The table below lists the density and lattice parameter a of 17 crystals with the spinel structure, as calculated with PBEsol in GPAW 26.7.0.

```
crystal   density (g/cm³)  a (Å)
In2CuS4             4.914  10.44
Al2CuSe4            5.080  10.43
CuRh2Se4            7.227  10.25
V2HgS4              5.323  10.24
Cr2CuSe4            6.000  10.23
Ti2FeS4             3.855   9.88
MgCo2S4             3.963   9.68
Co2PdS4             5.555   9.45
Co2NiS4             5.181   9.21
In2CdO4             6.969   9.18
In2FeO4             6.460   8.96
MnRh2O4             6.820   8.58
MgRh2O4             6.224   8.56
ZnRh2O4             7.186   8.53
Mg2SiO4             3.519   8.10
MgCo2O4             5.170   8.09
Ge2SiN4             5.761   8.09
```

The lattice parameter a does not appear to follow the density in any systematic way for the crystals listed here. The density hardly distinguishes Al2CuSe4 (5.080 g/cm³) from MgCo2O4 (5.170 g/cm³), whereas the lattice parameter a does, being 10.43 Å for the former and 8.09 Å for the latter.